### Formation energy and mean nearest-neighbour distance of crystals that contain silicon

We used VASP with r2SCAN to calculate the formation energy and mean nearest-neighbour distance of 7 crystals that contain silicon, and the table summarizes what came out.

| crystal | formation energy (eV/atom) | mean nearest-neighbour distance (Å) |
|---|---|---|
| HfIn4Si2GeO14 (Cm) | -2.424 | 1.79 |
| HfSi2GeO8 (P222_1) | -2.744 | 1.81 |
| Ta6VSiC4 (P-6m2) | -0.529 | 2.29 |
| Co4Si3Ge (R3) | -0.374 | 2.31 |
| ZrPd4Si (P-6) | -0.632 | 2.59 |
| W3Si4Ge2 (Fmm2) | -0.137 | 2.60 |
| Zr2SiGe3 (C2) | -0.525 | 2.71 |

At one end of the range sits Zr2SiGe3, whose mean nearest-neighbour distance is 2.71 Å, and at the other end sits HfIn4Si2GeO14, with 1.79 Å. As a rule, though not in every case, the crystals with a higher formation energy are also those with a larger mean nearest-neighbour distance. A counterexample is HfIn4Si2GeO14, whose formation energy (-2.424 eV/atom) is higher than that of HfSi2GeO8 (-2.744 eV/atom) but whose mean nearest-neighbour distance (1.79 Å) is smaller than the value for HfSi2GeO8 (1.81 Å).